For 6 crystals that contain molybdenum we calculated effective hole mass and minimum direct gap with vdW-DF-cx, using SIESTA, and collected the results in the table. These calculations start from structures that had already been relaxed with PBE+D3(BJ). Mean atomic masses are listed for reference. They follow from the formula alone.

\begin{tabular}{lrrr}
\hline
crystal & hole mass (mₑ) & minimum direct gap (eV) & mean atomic mass (u) \\
\hline
WMo3S8 (Imm2) & 0.7 & 1.55 & 60.68 \\
W3MoS8 (Imm2) & 0.6 & 1.59 & 75.33 \\
WMoSeS3 (Cm) & 0.7 & 1.51 & 75.82 \\
WMoSe2S2 (Pm) & 0.8 & 1.40 & 83.64 \\
W2MoSe3S3 (Cm) & 0.7 & 1.49 & 88.52 \\
W3MoSe5S3 (P3m1) & 1.0 & 1.12 & 94.88 \\
\hline
\end{tabular}

Crystals with a larger effective hole mass mostly have a smaller minimum direct gap. W3MoS8 tops the table in minimum direct gap with 1.59 eV, while W3MoSe5S3 comes last with 1.12 eV.